For each of 9 crystals of space group P6_3mc, the elastic constant C33, elastic constant C13 and maximum zone-centre phonon frequency without LO shift were calculated with PET-OMAD-S+D3(BJ) using UPET 0.3.1 and are given in the table below.

| crystal | C33 (GPa) | C13 (GPa) | max. phonon at Γ, no LO shift (cm⁻¹) |
|---|---|---|---|
| HfSiC2 | 272.6 | 130 | 848.44 |
| Mg3TeSe2 | 62.5 | 34 | 325.05 |
| TiSiC2 | 294.0 | 129 | 805.60 |
| SiSnC2 | 406.1 | 71 | 879.48 |
| Al2SeS | 45.9 | 15 | 479.77 |
| MgZnSe2 | 96.2 | 39 | 342.00 |
| NaCdP | 33.9 | 10 | 286.65 |
| Zn3TeSe2 | 120.3 | 35 | 245.39 |
| SrNiO3 | 207.3 | 24 | 678.60 |

Sorting by elastic constant C33 shows a tendency: a higher elastic constant C33 is usually paired with a higher maximum zone-centre phonon frequency without LO shift. Compare Zn3TeSe2 and Al2SeS. The elastic constant C33 is 120.3 GPa for Zn3TeSe2 and 45.9 GPa for Al2SeS, and the maximum zone-centre phonon frequency without LO shift is 245.39 cm⁻¹ for Zn3TeSe2 and 479.77 cm⁻¹ for Al2SeS. The crystal with the higher elastic constant C33 thus has the lower maximum zone-centre phonon frequency without LO shift, against the tendency. The extremes of maximum zone-centre phonon frequency without LO shift are 879.48 cm⁻¹ for SiSnC2 and 245.39 cm⁻¹ for Zn3TeSe2. The 3 crystals that contain carbon have a mean maximum zone-centre phonon frequency without LO shift of 844.51 cm⁻¹. The others average 392.91 cm⁻¹.